### Point defects in crystals that contain iridium: outward shift of the neighbours, defect formation energy and density of states near the Fermi level

Below are outward shift of the neighbours, defect formation energy and density of states near the Fermi level for 9 point defects in crystals that contain iridium. The values were computed with PBEsol, using the unnamed code.

```
crystal,crystal structure,defect,mean outward shift of neighbours (Å),defect formation energy (eV),DOS within 0.4 eV of the Fermi level (states/eV per atom)
RhIrO4,Cmmm,"O vacancy (next to 2 Ir and 1 Rh), cell of 23 atoms",-0.113,3.29,0.474
Al4CoCu2Ir,Cmm2,"Al vacancy (site 3 of 3), cell of 31 atoms",-0.030,2.93,0.266
Ti5Ir6Mo,Pm,"Ir vacancy (site 4 of 6), cell of 23 atoms",-0.041,2.38,0.733
Pd2PtIrSi4,Pm,"Pd vacancy (next to 2 Pd, 2 Pt and 6 Si), cell of 31 atoms",-0.072,2.19,0.234
Hf2Ti5IrSi8,Pm,"Ti vacancy (site 1 of 5), cell of 31 atoms",-0.136,2.14,0.444
CuIr,R-3m,"Ir vacancy, cell of 31 atoms",-0.031,1.99,0.976
BaGa6Ir,P4/mmm,"Ga vacancy (next to 5 Ga), cell of 31 atoms",0.000,1.30,0.441
Ir4SiGe3,R3,"Ge-on-Si antisite, cell of 32 atoms",0.029,0.76,0.213
VIr3,I4/mmm,"Ir-on-V antisite, cell of 32 atoms",0.024,-0.04,0.820
```

Defect formation energy: maximum 3.29 eV (the O vacancy in RhIrO4), minimum -0.04 eV (the Ir-on-V antisite in VIr3). As a tendency, outward shift of the neighbours is smaller in crystals whose defect formation energy is higher. The Al vacancy in Al4CoCu2Ir and the Ti vacancy in Hf2Ti5IrSi8 depart from this. The defect formation energy of the Al vacancy in Al4CoCu2Ir is higher (2.93 eV against 2.14 eV), but its outward shift of the neighbours is larger (-0.030 Å against -0.136 Å). All defects are neutral, and their energies are for atom exchange with the pure elements.